For this comparison I took 17 crystals that contain calcium and calculated their shear modulus, Debye temperature and mean nearest-neighbour distance with PET-OMat-S, using UPET 0.3.1.

| crystal | shear modulus (GPa) | elastic Debye temperature (K) | mean nearest-neighbour distance (Å) |
|---|---|---|---|
| Ca4IBr7 (Cm) | 10.04 | 176.77 | 2.9312 |
| CsCaCl3 (cubic perovskite) | 13.34 | 224.53 | 2.9606 |
| Ca2SnPI3 (P4/mmm) | 16.66 | 203.01 | 3.0940 |
| CaWO4 (I4_1/a) | 17.96 | 246.63 | 1.9373 |
| CaLaSn5Pb (Pmm2) | 19.24 | 178.78 | 3.3570 |
| BaCaMg4Bi4 (P2/m) | 19.62 | 193.13 | 3.0549 |
| Ca2PCl (R-3m) | 19.90 | 325.20 | 2.8917 |
| CaMg3H8 (Immm) | 20.50 | 552.61 | 1.9733 |
| Ca3AsBr3 (Pm-3m) | 23.45 | 277.40 | 2.9820 |
| CaAlIn (Imma) | 27.15 | 291.72 | 3.0875 |
| CaCuBi (P6_3mc) | 28.63 | 228.79 | 2.8692 |
| Ca3Ag3SbAs2 (P-62m) | 31.58 | 272.88 | 2.9007 |
| CaZn4Pd (Cmmm) | 34.14 | 295.30 | 2.7106 |
| CaSiGe (R3m) | 41.15 | 403.87 | 2.6994 |
| Ca4Si5Ge3 (R3m) | 41.64 | 422.78 | 2.6726 |
| Ca3TaO4 (Pm-3m) | 64.05 | 467.09 | 2.3491 |
| CaMnCoP2 (I-4m2) | 70.79 | 508.30 | 2.3837 |

I see a general tendency for the shear modulus to be higher when the Debye temperature is higher. It is a tendency, not a law. CaMg3H8 and CaZn4Pd break the pattern. With 552.61 K, CaMg3H8 has the higher Debye temperature (against 295.30 K for CaZn4Pd), while its shear modulus of 20.50 GPa is lower than the 34.14 GPa of CaZn4Pd. If I sort the table by shear modulus, CaMnCoP2 comes out on top at 70.79 GPa and Ca4IBr7 at the bottom at 10.04 GPa.